## Maximum atomic spin moments in a set of crystals of space group P4/mmm

The table lists the maximum atomic spin moments of 6 crystals of space group P4/mmm, calculated with WC in GPAW 26.7.0. All structures used here had first been relaxed with PBEsol. The column for mean atomic mass follows from the formula of each crystal and does not depend on the calculations.

\begin{tabular}{lrr}
\hline
crystal & mean atomic mass (u) & max. spin moment of an atom (μB) \\
\hline
MnFeNi5Pd & 63.8 & 3.345 \\
GaFe3Co4 & 59.1 & 2.743 \\
Fe5Co2NiPt2 & 84.6 & 2.705 \\
Ca2TiMnO6 & 27.9 & 2.534 \\
CoNi & 58.8 & 1.672 \\
Ba2CeMoS6 & 70.3 & 0.820 \\
\hline
\end{tabular}

MnFeNi5Pd has the largest maximum atomic spin moment in the table, 3.345 μB, and Ba2CeMoS6 has the smallest, 0.820 μB. Comparing the mean atomic mass with the maximum atomic spin moment across the table reveals no clear pattern.